# Formation energy and band gap of crystals that contain chlorine

The formation energy and band gap were calculated for 11 crystals that contain chlorine. The method is r2SCAN. The program is GPAW 26.7.0. The mean atomic mass comes from the formula, not from the calculations.

```
crystal               structure  formation energy (eV/atom)  mean atomic mass (u)  band gap (eV)
Cs2AgAuBr5Cl               Fmm2                      −1.214                   101           0.62
CdSnPbCl6                  P312                      −1.230                    72           2.17
Cs4As3Cl3                    Cm                      −1.272                    86           0.57
Cs2AgAuBr2Cl4              Fmmm                      −1.276                    87           0.60
CsSnIBrCl                  Pmmm                      −1.420                    99           0.46
CsGaCl3        cubic perovskite                      −1.607                    62           0.00
CsKInAgCl6                F-43m                      −1.639                    61           1.55
K3SbCl6                   Fm-3m                      −1.689                    45           3.67
Li2BrCl                    P3m1                      −1.941                    32           5.77
Ba2CuCl2O2               I4/mmm                      −2.307                    63           0.00
BaMgCl2F2                    Cm                      −3.237                    45           5.67
```

The formation energy is highest for Cs2AgAuBr5Cl (−1.214 eV/atom) and lowest for BaMgCl2F2 (−3.237 eV/atom). Crystals with a higher formation energy mostly have a higher mean atomic mass.

The tendency does not hold for CdSnPbCl6 and CsSnIBrCl. The formation energy of CdSnPbCl6 is higher (−1.230 eV/atom, against −1.420 eV/atom for CsSnIBrCl). Its mean atomic mass is lower (72 u, against 99 u). The mean formation energy is −1.405 eV/atom for the crystals that contain caesium. There are 6 of them. The mean for all other crystals is −2.081 eV/atom. Cs2AgAuBr5Cl and CdSnPbCl6 have nearly the same formation energy, −1.214 eV/atom and −1.230 eV/atom. Their mean atomic mass differs clearly: 101 u against 72 u. Whether all of these crystals can be made is not settled by these calculations. Some are only on paper.